## Table of degree of spin polarisation near the Fermi level and density of states near the Fermi level for crystals that contain iron

This page collects calculated degree of spin polarisation near the Fermi level and density of states near the Fermi level for 17 crystals that contain iron. The calculations were carried out in VASP 6.6.1 at the LDA level. The crystal structures had been relaxed with PBE before these calculations.

| crystal | structure | degree of spin polarisation (%) | DOS within 0.2 eV of the Fermi level (states/eV per atom) |
|---|---|---|---|
| FeNiB | Fmmm | 12.6 | 0.974 |
| FeRuBi2O6 | R3 | 15.8 | 0.781 |
| InFePd6 | P4/mmm | 16.6 | 0.805 |
| CrFeTe2 | Imm2 | 29.1 | 0.979 |
| TiFe2Mo | P4/mmm | 37.5 | 1.009 |
| V2MnFe | P4/mmm | 39.9 | 1.007 |
| MnFeW2 | P4/mmm | 40.6 | 1.226 |
| MnFeNiPd | Pmmm | 41.2 | 1.179 |
| MnFe7 | P2/m | 42.0 | 1.104 |
| Y4MgScFe2 | R-3m | 42.4 | 1.607 |
| YFeCu | Imma | 44.6 | 1.076 |
| Fe8CN | Fm-3m | 53.5 | 1.167 |
| FeNi3 | Pmmn | 61.6 | 0.938 |
| Fe2CoPd | P4/mmm | 62.1 | 0.860 |
| KFe2As2 | I4/mmm | 63.8 | 0.924 |
| MnFe3Co2Ni2 | Fmmm | 64.1 | 1.161 |
| FeNi2SbO6 | R3 | 87.6 | 0.512 |

Of all crystals in the table, FeNi2SbO6 has the lowest density of states near the Fermi level (0.512 states/eV per atom) and Y4MgScFe2 the highest (1.607 states/eV per atom). The degree of spin polarisation near the Fermi level cannot be told from the density of states near the Fermi level here, since no clear relation between the two is found.